**Calculated change in volume per atom and distance to the site's neighbours of point defects in crystals that contain oxygen**

Using UPET and PET-OMat-S, we obtained the change in volume per atom and distance to the site's neighbours of 11 point defects in crystals that contain oxygen, listed in the table that follows.

```
crystal	crystal structure	defect	change in volume (%)	mean distance to neighbours (Å)
MgO	rock salt	12.5% F	5.96	2.2358
BiVO4	I4_1/amd	25% W	2.21	1.8241
SiGeO4	C2	Ga-doped, cell of 36 atoms	1.40	1.8369
MgNi2O4	I4_1/a	12.5% Mn	1.14	1.9305
GaInO3	R3c	12.5% Zn	0.82	2.1627
Sr2TiO4	I4/mmm	Ta-doped, cell of 63 atoms	0.80	1.9917
NiO	rock salt	12.5% Cu	0.08	2.1310
Zn5CdO6	Pmm2	Ni-doped, cell of 24 atoms	-0.29	1.9960
SrHfO3	I4/mcm	12.5% Ta	-0.56	2.0195
HfSiO4	I4_1/amd	12.5% V	-0.88	2.1523
HfSi2SnO8	I-4m2	12.5% B	-0.98	1.5166
```

The distance to the site's neighbours ranges from 1.5166 Å for HfSi2SnO8 with 12.5% B to 2.2358 Å for MgO with 12.5% F. The distance to the site's neighbours and the change in volume per atom do not appear to be related in any systematic way here. The 3 crystals that contain silicon have a mean distance to the site's neighbours of 1.8353 Å, compared with 2.0364 Å for the rest.